Calculations with PBE in GPAW gave electron affinity and ionisation energy for 16 sheets that contain selenium. The results are listed below. The crystal structures were relaxed beforehand with LDA, a different method.

| crystal | electron affinity (eV) | ionisation energy (eV) |
|---|---|---|
| PtSnSe4 | 4.56 | 5.393 |
| PtSeS | 4.35 | 5.846 |
| BiSbTeSe2 | 4.61 | 5.517 |
| Sn8TeSe4S3 | 3.32 | 4.021 |
| ZrSeS | 5.17 | 5.785 |
| Sn4TeSe2S | 3.41 | 3.839 |
| Ga5In3Se8 | 4.13 | 5.700 |
| SnSeS | 5.09 | 6.080 |
| Cd2SeS | 4.61 | 5.106 |
| Pb2SeS | 2.83 | 4.193 |
| Ge2SeS | 3.25 | 4.288 |
| ZrPtSe4 | 4.79 | 4.839 |
| Sn8Te3Se4S | 3.35 | 3.856 |
| Zr2PtSnSe8 | 5.03 | 5.387 |
| HfSeS | 5.01 | 5.686 |
| Sn2TeSe | 3.40 | 3.792 |

A larger electron affinity mostly goes with a higher ionisation energy. Zr2PtSnSe8 and PtSeS break the trend. The electron affinity is larger for Zr2PtSnSe8 (5.03 eV) than for PtSeS (4.35 eV). The ionisation energy is lower for Zr2PtSnSe8 (5.387 eV) than for PtSeS (5.846 eV).

ZrPtSe4 and Ga5In3Se8 likewise do not follow the tendency. For ZrPtSe4, the electron affinity is 4.79 eV. For Ga5In3Se8, it is 4.13 eV. The ionisation energy is 4.839 eV for ZrPtSe4 and 5.700 eV for Ga5In3Se8. So ZrPtSe4 has the larger electron affinity, but its ionisation energy is lower. Of the crystals in the table, 5 contain tellurium. Mean ionisation energy of this group: 4.205 eV. Mean ionisation energy of the others: 5.300 eV.